# Point defects in crystals that contain caesium: change in volume per atom and distance to the site's neighbours

This entry lists 17 point defects in crystals that contain caesium together with their change in volume per atom and distance to the site's neighbours, which I obtained from r2SCAN calculations in VASP.

| crystal | crystal structure | defect | change in volume (%) | mean distance to neighbours (Å) |
|---|---|---|---|---|
| CsAu | CsCl type | Cu-doped, cell of 32 atoms | 0.068 | 3.72 |
| Cs2SnSe3 | C2/m | 8.33% Sr | -2.176 | 3.42 |
| CsHg2 | cubic Laves | 6.25% Sn | 0.139 | 3.22 |
| CsO2 | I4/mmm | K-doped, cell of 24 atoms | -3.590 | 2.92 |
| CsRbSnI6 | F-43m | Fe-doped, cell of 36 atoms | -2.432 | 2.77 |
| Cs2PtI6 | Fm-3m | 16.7% Te | -1.845 | 2.65 |
| Cs2TiPCl | P-6m2 | Se-doped, cell of 35 atoms | 1.321 | 2.63 |
| CsAuTe | Pmma | Sb-doped, −2.4% biaxial strain in the (001) plane, cell of 24 atoms | 0.637 | 2.60 |
| Cs2MgZnF6 | Fm-3m | Sb-doped, cell of 40 atoms | 5.173 | 2.37 |
| CsMgF3 | cubic perovskite | 25% In | 7.694 | 2.33 |
| Cs3P2Cl9 | P-3m1 | Zn-doped, cell of 28 atoms | 0.043 | 2.18 |
| CsSbO3 | cubic perovskite | Sn-doped, cell of 40 atoms | 0.901 | 2.15 |
| Cs2NaYF6 | Fm-3m | Sc-doped, cell of 40 atoms | -1.448 | 2.04 |
| CsAgF3 | I4/mcm | 16.7% O | -0.282 | 1.99 |
| CsMnF3 | cubic perovskite | Al-doped, cell of 30 atoms | -0.152 | 1.83 |
| Cs2Al2As2O7 | Imm2 | N-doped, cell of 26 atoms | 1.354 | 1.83 |
| Cs2SiF6 | Fm-3m | B-doped, cell of 36 atoms | -0.983 | 1.61 |

As far as I can tell, the distance to the site's neighbours and the change in volume per atom vary independently in this table.